# Calculated volume per atom, Fermi velocity and density for crystals of space group R-3m

Using Quantum ESPRESSO and AM05, I worked out the volume per atom, Fermi velocity and density of 10 crystals of space group R-3m. The results are gathered in the table.

| crystal | volume per atom (Å³) | mean Fermi velocity (×10⁵ m/s) | density (g/cm³) |
|---|---|---|---|
| NiPt | 12.9 | 3.33 | 16.31 |
| PtRu | 14.1 | 4.47 | 17.46 |
| NbVC2 | 9.9 | 4.92 | 7.06 |
| ScNbC2 | 11.5 | 5.36 | 5.87 |
| Al3Rh | 15.0 | 5.99 | 5.09 |
| Al3Ni | 14.1 | 7.21 | 4.11 |
| AgPt | 15.5 | 8.56 | 16.26 |
| AlPt | 14.6 | 9.82 | 12.64 |
| ZnAu | 15.5 | 10.83 | 14.07 |
| Au | 17.0 | 12.75 | 19.29 |

Of all the crystals in the table, Au has the largest volume per atom, 17.0 Å³. The smallest volume per atom, 9.9 Å³, belongs to NbVC2. I see a general tendency for the volume per atom to be larger when the Fermi velocity is higher. It is a tendency, not a law. The rule does not hold for NbVC2 compared with NiPt. Its Fermi velocity is higher (4.92 ×10⁵ m/s versus 3.33 ×10⁵ m/s), but its volume per atom is smaller (9.9 Å³ versus 12.9 Å³). I found another exception in ScNbC2 and PtRu. Although ScNbC2 has the higher Fermi velocity of the two, 5.36 ×10⁵ m/s versus 4.47 ×10⁵ m/s, its volume per atom is smaller: 11.5 Å³ against 14.1 Å³ for PtRu.